Point defects in crystals that contain sulfur: change in volume per atom, maximum atomic spin moment and maximum gap near the Fermi level

The following table covers 6 point defects in crystals that contain sulfur. Their change in volume per atom, maximum atomic spin moment and maximum gap near the Fermi level are not measured values but results of PBEsol calculations that I carried out with the unnamed code.

```
crystal    crystal structure                                           defect  change in volume (%)  max. spin moment of an atom (μB)  max. gap near the Fermi level (eV)
ZnGa2S4                  I-4                       Cl-doped, cell of 35 atoms                 1.992                              0.18                               1.792
MgZn4Se4S                R3m                       Bi-doped, cell of 30 atoms                 3.425                              0.21                               1.299
Ga2S3                   P6_1                       Pb-doped, cell of 30 atoms                 4.042                              0.26                               1.097
InPS4                     C2  5% As, +0.75% biaxial strain in the (100) plane                 0.272                              0.28                               1.174
NbTl3S4                I-43m                                         8.33% Hg                -1.423                              0.28                               1.118
ZnS              zinc blende                       Ni-doped, cell of 32 atoms                -0.906                              1.17                               1.322
```

The maximum gap near the Fermi level is largest for Cl-doped ZnGa2S4 and smallest for Pb-doped Ga2S3, with values of 1.792 eV and 1.097 eV. No clear trend links the maximum gaps near the Fermi level in the table to the maximum atomic spin moments. The maximum gap near the Fermi level does not separate Bi-doped MgZn4Se4S and Ni-doped ZnS (1.299 eV against 1.322 eV), but the maximum atomic spin moment does, at 0.21 μB and 1.17 μB.